**Crystals that contain nitrogen, with calculated band gaps**

The table below lists band gaps for 7 crystals that contain nitrogen, calculated with PBEsol+D3(BJ) in VASP 6.6.1. Before these calculations, the structures were relaxed with PBE+D3(BJ), which is not the method used here. Mean atomic masses follow from the formulas alone and are not part of the computed results.

```
crystal,structure,mean atomic mass (u),band gap (eV)
AlGaIn2N4,Pmm2,47.80,0.31
Zn2NCl,R3m,45.05,0.00
AlGaP2N4,Pmm2,26.84,0.00
AlGaB2N4,Pmm2,21.79,2.29
AlB3P2N2,Pmm2,18.67,0.49
AlB3N4,Imm2,14.43,2.20
AlB5N6,P-62m,13.76,2.72
```

The 4 crystals that contain boron have a mean band gap of 1.93 eV. The others have a mean of 0.10 eV. A higher mean atomic mass mostly goes together with a smaller band gap in this table. Compared with AlGaP2N4, AlGaIn2N4 has a higher mean atomic mass, 47.80 u against 26.84 u. Its band gap, however, is larger: 0.31 eV against 0.00 eV.